**Data for films that contain aluminium: surface energy, electron affinity and minimum direct gap**

The 11 films that contain aluminium below are listed with their surface energy, electron affinity and minimum direct gap, computed by PBEsol in Quantum ESPRESSO.

| crystal | crystal structure | film | surface energy (J/m²) | electron affinity (eV) | minimum direct gap (eV) |
|---|---|---|---|---|---|
| Al4GaP5(100) | I-4 | 4.3 Å | 1.238 | 5.09 | 0.693 |
| Al2In3As4N(010) | R3m | 6.0 Å | 0.628 | 4.61 | 0.444 |
| AlGaAsN(11-20) | P3m1 | 5.4 Å | 0.485 | 4.61 | 0.836 |
| AlGaInN3(001) | P2_1 | 14.7 Å | 2.019 | 4.54 | 1.600 |
| AlGa3As3P(11-20) | R3m | 9.9 Å | 0.754 | 4.41 | 1.110 |
| Al4GaSb4P(11-20) | R3m | 8.5 Å | 0.579 | 4.24 | 1.113 |
| GaAlAs2(11-20) | R3m | 8.0 Å | 0.736 | 4.21 | 1.433 |
| NbAlO4(010) | P2_12_12 | 4.9 Å | 1.100 | 3.97 | 2.651 |
| AlSb(10-10) | wurtzite | 15.0 Å | 0.549 | 3.92 | 1.030 |
| Al2Ga3As5(100) | I-4m2 | 4.0 Å | 0.614 | 3.81 | 1.612 |
| AlGa4AsP4(100) | Imm2 | 3.9 Å | 0.692 | 3.81 | 1.713 |

- The table shows a broad inverse relation between minimum direct gap and electron affinity: a larger minimum direct gap usually accompanies a smaller electron affinity.
- The trend does not hold for AlGaInN3(001) relative to AlSb(10-10): minimum direct gap 1.600 eV against 1.030 eV, electron affinity 4.54 eV against 3.92 eV. The crystal with the larger minimum direct gap thus has the larger electron affinity.
- A further exception is NbAlO4(010). Its minimum direct gap of 2.651 eV is larger than the 1.612 eV of Al2Ga3As5(100), yet its electron affinity of 3.97 eV is larger than the 3.81 eV of Al2Ga3As5(100).
- The minimum direct gap ranges from 0.444 eV for Al2In3As4N(010) to 2.651 eV for NbAlO4(010).